## Crystals that contain silver: minimum direct gaps

Below you'll find the minimum direct gaps of 9 crystals that contain silver. Everything was calculated in ABINIT 10.8.3 at the G0W0@PBE level. The geometries come from an earlier relaxation with r2SCAN. The mean atomic mass is fixed by the formula alone and isn't an output of the calculations.

| crystal | structure | minimum direct gap (eV) | mean atomic mass (u) |
|---|---|---|---|
| InAgS2 | P-4m2 | 0.9 | 71.70 |
| InAgAsCl | P3m1 | 0.9 | 83.27 |
| CuAgBi2O4 | P-6m2 | 1.8 | 81.67 |
| AgI | zinc blende | 2.4 | 117.39 |
| AgAsO3 | R3m | 2.5 | 46.16 |
| Al2CuAgO4 | P-6m2 | 2.5 | 36.17 |
| Sc2CuAgO4 | P-6m2 | 3.3 | 40.67 |
| Y2CuAgO4 | P-6m2 | 3.6 | 51.65 |
| AgPO3 | R3m | 3.9 | 37.37 |

Crystals with a larger minimum direct gap mostly have a lower mean atomic mass. It doesn't hold for AgI compared with InAgS2. Its minimum direct gap is larger (2.4 eV against 0.9 eV), yet its mean atomic mass, at 117.39 u, is higher than that of InAgS2, at 71.70 u. There's a further exception with Al2CuAgO4 and Y2CuAgO4. The minimum direct gap of Y2CuAgO4 (3.6 eV) is larger than that of Al2CuAgO4 (2.5 eV), and yet the mean atomic mass of Y2CuAgO4, 51.65 u, is higher than that of Al2CuAgO4, 36.17 u. If you split off the 6 crystals that contain oxygen, their average minimum direct gap is 2.9 eV, compared with 1.4 eV for the others.